## Formation energy, density and maximum atomic spin moment across crystals of space group Pm that contain platinum

What follows are the calculated formation energy, density and maximum atomic spin moment of 10 crystals of space group Pm that contain platinum. The method was PBEsol, and the program was VASP.

```
crystal,formation energy (eV/atom),density (g/cm³),max. spin moment of an atom (μB)
Al5CoCuPt2Ir,-0.738,10.537,0.409
CoPtRu6Si8,-0.640,8.513,0.429
CoPd3Pt2Si3,-0.610,11.461,0.910
V2NiPt5Si8,-0.602,9.941,0.889
MnAl5Co2CuPt,-0.532,7.609,1.325
CoPd4PtGe3,-0.395,11.599,1.290
V3PtSi4,-0.371,7.234,0.438
FeNi2Pt,-0.133,12.861,2.864
Fe2Co3Ni6Pt,-0.042,10.554,2.734
Fe3Co3Ni3PdPt2,-0.033,11.847,2.773
```

As a rule, the formation energy is higher where the maximum atomic spin moment is larger. The tendency does not hold for CoPd3Pt2Si3 and V3PtSi4. Of the two, CoPd3Pt2Si3 has the larger maximum atomic spin moment, at 0.910 μB compared with 0.438 μB. But its formation energy of -0.610 eV/atom is lower than the -0.371 eV/atom of V3PtSi4.